Computed substitution energy, maximum gap near the Fermi level, distance to the site's neighbours and maximum atomic spin moment of some yttrium-doped crystals

For 6 yttrium-doped crystals, the following table gives the substitution energy, maximum gap near the Fermi level, distance to the site's neighbours and maximum atomic spin moment. All values were calculated with PBEsol, using the unnamed code.

| crystal | crystal structure | defect | substitution energy (eV) | max. gap near the Fermi level (eV) | mean distance to neighbours (Å) | max. spin moment of an atom (μB) |
|---|---|---|---|---|---|---|
| CaSO4 | Cmcm | Y-doped, cell of 48 atoms | 2.50 | 5.97 | 2.454 | 0.311 |
| ZrO2 | Pca2_1 | Y-doped, cell of 24 atoms | 2.20 | 3.80 | 2.282 | 0.152 |
| Zr2HfTiO8 | C222 | Y-doped, cell of 36 atoms | 2.63 | 2.87 | 2.219 | 0.336 |
| LiNbO3 | R3c | Y-doped, cell of 40 atoms | 3.84 | 2.85 | 2.213 | 0.458 |
| MoO3 | P2_1/c | Y-doped, cell of 32 atoms | 2.43 | 1.32 | 2.189 | 0.566 |
| Hf3TiO8 | P-43m | Y-doped, cell of 48 atoms | 2.03 | 3.47 | 2.112 | 0.041 |

- Looking down the column for substitution energy, we find the highest value for Y-doped LiNbO3 (3.84 eV) and the lowest for Y-doped Hf3TiO8 (2.03 eV).
- By and large, substitution energy and maximum atomic spin moment rise together in this table, with a higher substitution energy usually meaning a larger maximum atomic spin moment.
- An exception is Y-doped Zr2HfTiO8: its substitution energy is higher than that of Y-doped MoO3 (2.63 eV against 2.43 eV), yet its maximum atomic spin moment is smaller (0.336 μB against 0.566 μB).

Each defect is taken to be neutral, and its energy is calculated for atoms exchanged with the pure elements.